### Films that contain iridium, with work function and density of states near the Fermi level

The table lists work function and density of states near the Fermi level for 10 films that contain iridium. All values were calculated with PBE in CP2K. Structures were relaxed beforehand with PBEsol, not with the method used here.

| crystal | crystal structure | film | work function (eV) | DOS within 0.2 eV of the Fermi level (states/eV per atom) |
|---|---|---|---|---|
| Cu5Ir(100) | C2/m | 18.8 Å | 5.02 | 0.55 |
| PtIr3(010) | Pmmn | 7.7 Å | 5.66 | 1.35 |
| Al4Cu5Ir(010) | C2/m | 6.0 Å | 4.68 | 0.43 |
| IrRuGe2(010) | Pmn2_1 | 11.8 Å | 4.77 | 0.56 |
| TiAlCoIr(110) | – | 8 Å, Ti at the surface | 4.67 | 0.78 |
| Pd3Ir2(001) | Immm | 13.6 Å | 4.73 | 1.47 |
| PtIr(11-20) | R-3m | 8.2 Å | 5.17 | 1.40 |
| TiIrO4(100) | Cmmm | 12.8 Å | 5.77 | 0.47 |
| LaIrP(110) | I4_1md | 4.4 Å | 2.96 | 0.55 |
| Ir6Ru(100) | C2/m | 12.7 Å | 5.08 | 1.14 |

The density of states near the Fermi level and the work function appear unrelated here. A close match in density of states near the Fermi level is found for IrRuGe2(010) and LaIrP(110), at 0.56 states/eV per atom and 0.55 states/eV per atom. In work function they are clearly apart, at 4.77 eV and 2.96 eV. The work function ranges from 2.96 eV for LaIrP(110) to 5.77 eV for TiIrO4(100).